The table below lists the formation energy and mean nearest-neighbour distance of 13 crystals of space group Pmm2. All values were calculated with PET-OMat-S in UPET.

| crystal | formation energy (eV/atom) | mean nearest-neighbour distance (Å) |
|---|---|---|
| Sc2TaNbAg4 | 0.133 | 2.915 |
| CdPbTeSe | -0.399 | 2.831 |
| Cu3Ag3Bi2 | 0.152 | 2.739 |
| Co3IrMo4 | -0.054 | 2.622 |
| GaCu6Sb | -0.004 | 2.600 |
| MnCoNi3Pt3 | -0.170 | 2.586 |
| Ni3Cu2AgGe2 | -0.032 | 2.527 |
| TiNi3Cu3W | 0.089 | 2.522 |
| MgS3 | -0.401 | 2.413 |
| HfSi3Ge3C | 0.108 | 2.197 |
| TaNb3CN3 | -0.849 | 2.196 |
| NbCrN2 | -0.748 | 2.118 |
| MgAlB2C2 | 0.270 | 1.856 |

The highest formation energy in the table was found for MgAlB2C2 (0.270 eV/atom), the lowest for TaNb3CN3 (-0.849 eV/atom). Within this set of crystals, the mean nearest-neighbour distance and the formation energy showed no clear connection. For HfSi3Ge3C and TaNb3CN3, the mean nearest-neighbour distance nearly coincided (2.197 Å against 2.196 Å), but the formation energy did not (0.108 eV/atom against -0.849 eV/atom). Averaged over the 3 crystals that contain niobium, the formation energy was -0.488 eV/atom, compared with -0.044 eV/atom for the remaining crystals.